The table below gives the elastic constant C13, minimum optical phonon frequency, elastic constant C44 and transverse speed of sound of 12 crystals of space group P3m1. I calculated all values with PET-OMAD-S in UPET 0.3.1.

| crystal | C13 (GPa) | min. optical phonon at Γ (cm⁻¹) | C44 (GPa) | transverse speed of sound (km/s) |
|---|---|---|---|---|
| ZrHfNbN3 | 203 | 120.1 | 197.0 | 3.752 |
| HfV2SiC4 | 112 | 86.0 | 76.9 | 3.412 |
| Ti2TaW3 | 155 | 112.7 | 62.4 | 2.018 |
| MgZnO2 | 97 | 122.4 | 40.0 | 3.089 |
| PdPtPbSb | 89 | 79.9 | 38.8 | 1.554 |
| CaGaSiH | 27 | 158.4 | 38.2 | 3.323 |
| CaGaGeH | 27 | 143.4 | 33.5 | 2.726 |
| Cu3Au3Sn5Bi | 60 | 33.1 | 32.2 | 1.603 |
| Ga5InAs5N | 38 | 33.6 | 30.5 | 1.978 |
| RbGaSbH | 15 | 70.5 | 16.1 | 1.873 |
| Sc2CS | 66 | 79.8 | 14.1 | 2.412 |
| HgPb2TeS2 | 7 | 26.1 | 11.3 | 0.875 |

The table shows a general trend of higher elastic constants C13 in crystals with higher elastic constants C44. The tendency does not hold for CaGaSiH and Sc2CS. The elastic constant C44 is 38.2 GPa for CaGaSiH and 14.1 GPa for Sc2CS, so it is higher for CaGaSiH, whereas the elastic constant C13 of CaGaSiH (27 GPa) is lower than that of Sc2CS (66 GPa). At 197.0 GPa, the elastic constant C44 of ZrHfNbN3 is the highest in the set. The lowest elastic constant C44 belongs to HgPb2TeS2, with 11.3 GPa.

Calculations of this kind do not show whether all of these crystals can be made, and some of them exist only on paper.